Minimum direct gap and mean nearest-neighbour distance of crystals that contain oxygen

The values in the following table, the minimum direct gap and mean nearest-neighbour distance of 10 crystals that contain oxygen, were obtained from AM05 calculations in VASP.

| crystal | structure | minimum direct gap (eV) | mean nearest-neighbour distance (Å) |
|---|---|---|---|
| Ge2CO6 | C222 | 3.15 | 1.552 |
| GeO2 | rutile | 1.35 | 1.898 |
| SnPbO3 | cubic perovskite | 2.55 | 2.205 |
| Sr2ZrTiO6 | Pmm2 | 2.88 | 2.077 |
| GeO2 | P6_222 | 3.37 | 1.734 |
| MgO | wurtzite | 3.49 | 1.978 |
| Ba2ZrTiO6 | Fm-3m | 2.34 | 2.174 |
| ZrHfO4 | Pc | 4.16 | 2.059 |
| BaO2 | I4/mmm | 2.18 | 1.869 |
| SnTe2O6 | Pa-3 | 3.42 | 1.906 |

The largest minimum direct gap belongs to ZrHfO4 (4.16 eV) and the smallest to GeO2 (rutile) (1.35 eV). For these crystals, there is no evident connection between the minimum direct gap and the mean nearest-neighbour distance.